## Distance to the site's neighbours, density of states near the Fermi level and change in volume per atom of point defects in crystals that contain germanium

We calculated the distance to the site's neighbours, density of states near the Fermi level and change in volume per atom of 10 point defects in crystals that contain germanium with PBEsol, using GPAW. The table collects the results.

```
crystal,crystal structure,defect,mean distance to neighbours (Å),DOS within 0.4 eV of the Fermi level (states/eV per atom),change in volume (%)
Si4GeSn2C5,P3m1,25% Bi,2.25,0.056,16.879
Zr4Ge3Sn,P3m1,"16.7% Sb, +2.4% biaxial strain in the (0001) plane",2.91,0.798,1.951
SiGe,Iba2,12.5% As,2.50,0.264,1.488
NiPdSiGe,Pmm2,25% Cu,2.65,0.351,1.296
Si3GeC2,Pmm2,"Ga-doped, cell of 24 atoms",2.14,0.109,1.159
Si2Ge5Sn,P3m1,"Sb-doped, cell of 32 atoms",2.63,0.181,0.260
Y2MgGe2,P4/mbm,12.5% Si,2.46,0.333,-0.348
SiGe2Sn,P3m1,25% In,2.56,0.148,-0.723
Ti2Ga2GeSn,P4mm,"Cd-doped, cell of 24 atoms",2.81,0.631,-0.763
NbGeSb,P4/nmm,"As-doped, cell of 24 atoms",2.99,0.277,-1.252
```

- Crystals with a larger distance to the site's neighbours mostly have a higher density of states near the Fermi level too.
- Y2MgGe2 with 12.5% Si and Sb-doped Si2Ge5Sn are one counterexample. The distance to the site's neighbours of Sb-doped Si2Ge5Sn (2.63 Å) is larger than that of Y2MgGe2 with 12.5% Si (2.46 Å), but the density of states near the Fermi level of Sb-doped Si2Ge5Sn (0.181 states/eV per atom) is lower than that of Y2MgGe2 with 12.5% Si (0.333 states/eV per atom).
- The same thing happens with As-doped NbGeSb and NiPdSiGe with 25% Cu. The distance to the site's neighbours of As-doped NbGeSb is larger (2.99 Å against 2.65 Å), but its density of states near the Fermi level, 0.277 states/eV per atom, is lower than that of NiPdSiGe with 25% Cu, which is 0.351 states/eV per atom.
- The density of states near the Fermi level ranges from 0.056 states/eV per atom for Si4GeSn2C5 with 25% Bi up to 0.798 states/eV per atom for Zr4Ge3Sn with 16.7% Sb.